The maximum atomic spin moments of 11 crystals of two elements were calculated with revPBE. The program was FLEUR MaX-R8.1. The results are in the table. Structure relaxation was done earlier, with PBEsol. The mean atomic mass needs no calculation of the crystal. The formula is enough.

| crystal | structure | mean atomic mass (u) | max. spin moment of an atom (μB) |
|---|---|---|---|
| LuNi5 | P6/mmm | 78 | 0.34 |
| Ni7Ru | Fm-3m | 64 | 0.78 |
| MnSe2 | Pa-3 | 71 | 1.15 |
| MnTe2 | Pa-3 | 103 | 1.20 |
| TiCl2 | fluorite | 40 | 1.50 |
| TiF2 | fluorite | 29 | 1.59 |
| CoCu3 | Cmmm | 62 | 1.60 |
| HfFe2 | P6_3/mmc | 97 | 1.76 |
| CrSb2 | Pnnm | 99 | 2.06 |
| ErZn | CsCl type | 116 | 2.40 |
| GdCl3 | P6_3/m | 66 | 6.94 |

Of all the crystals, GdCl3 has the largest maximum atomic spin moment. It is 6.94 μB. At the other end stands LuNi5, with 0.34 μB. Sort the crystals by mean atomic mass. The maximum atomic spin moment then rises and falls without a clear trend.